# Computed volume per atom and density of crystals of space group P4/mmm that contain oxygen

The volume per atom and density given here for 9 crystals of space group P4/mmm that contain oxygen were obtained by calculation, using PBE as implemented in CP2K. The column with the mean atomic mass is derived from the formula of each crystal rather than calculated.

```
crystal	mean atomic mass (u)	volume per atom (Å³)	density (g/cm³)
TiH2O	16.47	12.600	2.171
Sr2TiSnO6	43.78	13.241	5.490
NaCuO	34.18	14.888	3.812
Sr2TiZnO6	38.45	12.611	5.062
KLaHf2O6	63.10	13.843	7.569
Ba2SrTi3O9	43.32	12.898	5.578
SrZrAl2O6	32.88	10.329	5.286
KLaSn2O6	51.14	14.113	6.017
SrZnSn2O6	48.64	13.710	5.891
```

There is a tendency, with some exceptions, for the mean atomic mass to be higher in crystals where the density is higher. Not every pair follows the trend. Ba2SrTi3O9, whose density is higher than that of Sr2TiSnO6 (5.578 g/cm³ versus 5.490 g/cm³), has a mean atomic mass of 43.32 u, which is lower than the 43.78 u found for Sr2TiSnO6. The density ranges from 2.171 g/cm³ for TiH2O to 7.569 g/cm³ for KLaHf2O6.